Data set on crystals that contain gallium, with formation energy, mean nearest-neighbour distance and band gap

Listed are 15 crystals that contain gallium with their formation energy, mean nearest-neighbour distance and band gap, as calculated in VASP with r2SCAN. The mean atomic mass came from the formula, not from the calculations.

| crystal | structure | formation energy (eV/atom) | mean atomic mass (u) | mean nearest-neighbour distance (Å) | band gap (eV) |
|---|---|---|---|---|---|
| GaAgTeSe | P4mm | 0.09 | 96 | 2.85 | 0.0 |
| Ga4B2SbAsP4 | C222 | −0.14 | 52 | 2.25 | 0.4 |
| AlGa3Sb4 | Amm2 | −0.23 | 90 | 2.66 | 0.5 |
| BaGa3Sn2 | P-3m1 | −0.29 | 97 | 2.95 | 0.0 |
| Ga2SiSe | I-42d | −0.31 | 62 | 2.43 | 1.4 |
| Al3Ga6InSb2P12 | C2 | −0.31 | 51 | 2.38 | 0.0 |
| GaInSe3 | P6_3/mmc | −0.51 | 84 | 2.60 | 0.0 |
| GaAg3O3 | R32 | −0.53 | 63 | 1.96 | 0.0 |
| GaTlS2 | I4/mcm | −0.74 | 85 | 2.51 | 1.0 |
| ScAl2GaP4 | Pm | −0.75 | 37 | 2.39 | 1.8 |
| Sc3GaC | Pm-3m | −0.82 | 43 | 2.42 | 0.0 |
| YAl2GaN4 | C2/m | −1.14 | 34 | 2.05 | 2.3 |
| Sc3Al3Ga2N8 | Cm | −1.35 | 29 | 2.04 | 1.9 |
| YSc6GaN8 | P-1 | −1.87 | 34 | 2.23 | 0.7 |
| ScGaIn2O6 | R3 | −2.38 | 44 | 2.05 | 3.0 |

In mean nearest-neighbour distance, the table spanned 1.96 Å (GaAg3O3) to 2.95 Å (BaGa3Sn2). On the whole, a larger mean nearest-neighbour distance went with a higher mean atomic mass in this table. The comparison of ScAl2GaP4 with GaAg3O3 ran the other way. With 2.39 Å against 1.96 Å, ScAl2GaP4 had the larger mean nearest-neighbour distance, yet its mean atomic mass of 37 u was lower than the 63 u of GaAg3O3.